## Shear modulus and longitudinal speed of sound of crystals of space group I-4m2

This table gives 14 crystals of space group I-4m2 and their shear modulus and longitudinal speed of sound. All values come from PBEsol calculations run in VASP.

| crystal | shear modulus (GPa) | longitudinal speed of sound (km/s) |
|---|---|---|
| In3SbN2 | 6.98 | 3.747 |
| MgHg2Te3 | 12.89 | 2.947 |
| Ga2AgAsS2 | 27.04 | 4.633 |
| AlGa4P5 | 51.46 | 6.371 |
| HfPtRuSi2 | 94.78 | 5.431 |
| YTaSi2O8 | 98.83 | 7.809 |
| Cd4HgSe5 | 15.16 | 3.440 |
| In5As4P | 27.38 | 4.164 |
| Al2AgAsSe2 | 22.64 | 4.544 |
| ZrHfSi2O8 | 106.32 | 7.974 |
| Ga2CuAsS2 | 37.93 | 5.198 |
| MgZn2Te3 | 18.42 | 3.729 |
| ScTaSi2O8 | 110.99 | 8.343 |
| LaTaSi2O8 | 72.55 | 7.013 |

The longitudinal speed of sound and the shear modulus tend to rise together. A higher longitudinal speed of sound usually goes with a higher shear modulus. Compare In3SbN2 and Cd4HgSe5. The longitudinal speed of sound is 3.747 km/s for In3SbN2 and 3.440 km/s for Cd4HgSe5. The shear modulus is 6.98 GPa for In3SbN2 and 15.16 GPa for Cd4HgSe5. So In3SbN2 has the higher longitudinal speed of sound but the lower shear modulus.